**Crystals of three elements: band gaps**

For 13 crystals of three elements, band gaps were calculated with HSE06 using VASP. The results are given below. Prior to these calculations, all structures had been relaxed with rev-vdW-DF2. The mean atomic mass follows directly from the composition and is not a calculation result.

```
crystal            band gap (eV)  mean atomic mass (u)
TlAuI4 (P2_1/c)            0.668                 151.5
Lu2Ge2Te5 (P-3m1)          1.217                 125.9
MoSn2Te6 (C2/m)            0.000                 122.1
Sn5Te4Se6 (P3m1)           0.000                 105.2
MoTeSe (C2/m)              1.184                 100.8
Sn6Se5S (Amm2)             0.508                  94.9
CrPTe3 (C2/m)              0.000                  93.2
MoSn2Se6 (C2/m)            0.000                  89.7
MnSbSe3 (C2/m)             0.000                  82.7
GeSnS2 (Pmn2_1)            1.270                  63.9
GeSnS3 (P2_1/c)            2.099                  57.5
Zn3In2S6 (P3m1)            0.706                  56.2
PtH2O2 (P-3m1)             0.000                  45.8
```

Averaged over the 3 entries that contain germanium, the band gap is 1.529 eV, compared with 0.307 eV for the rest. No clear relation between band gap and mean atomic mass is seen in this table.